Table of mean nearest-neighbour distance, band gap and density: crystals of space group Cm

Listed below are 14 crystals of space group Cm together with their mean nearest-neighbour distance, band gap and density. The values come from r2SCAN calculations performed in VASP 6.6.1. The mean atomic mass requires no calculation beyond the chemical formula of each crystal.

```
crystal,mean nearest-neighbour distance (Å),mean atomic mass (u),band gap (eV),density (g/cm³)
Si4GeSn2C5,1.9911,40.2,0.00,4.9
CoPt3Si4,2.3379,94.6,0.00,11.1
SiGe9Sn2,2.4689,76.6,0.00,5.2
Al4GaB3Sb8,2.4354,74.0,0.00,4.9
TaSi5Ge3C3,2.0236,47.9,0.00,5.3
VCrB2,1.9756,31.1,0.00,6.0
AlB3Sb2N2,1.7821,41.4,0.00,5.3
Cu3SbTe3S,2.4157,90.9,0.00,5.9
Si4Ge3SnPbC3,2.0846,57.7,0.00,5.5
Mg2Ge2Te3Se3,2.6310,81.4,0.00,4.9
Hf2Ti2CN3,2.1850,63.3,0.00,9.8
MnHgTe2,2.7599,127.7,0.62,6.3
Al4BP5,2.2192,27.4,1.50,2.4
NaLaZrHfO6,2.1348,52.8,4.44,6.6
```

Of all entries, MnHgTe2 shows the largest mean nearest-neighbour distance (2.7599 Å). At the other end stands AlB3Sb2N2, with 1.7821 Å. Taken as a whole, the entries with a larger mean nearest-neighbour distance also show a higher mean atomic mass in most cases. One departure concerns Al4BP5 and TaSi5Ge3C3. The mean nearest-neighbour distance is 2.2192 Å for Al4BP5 and 2.0236 Å for TaSi5Ge3C3, while the mean atomic mass is 27.4 u and 47.9 u respectively, so the mean atomic mass of Al4BP5 is lower despite the larger mean nearest-neighbour distance. A further exception is SiGe9Sn2 compared with CoPt3Si4: the mean nearest-neighbour distance of SiGe9Sn2 is larger (2.4689 Å against 2.3379 Å), yet its mean atomic mass is lower (76.6 u against 94.6 u).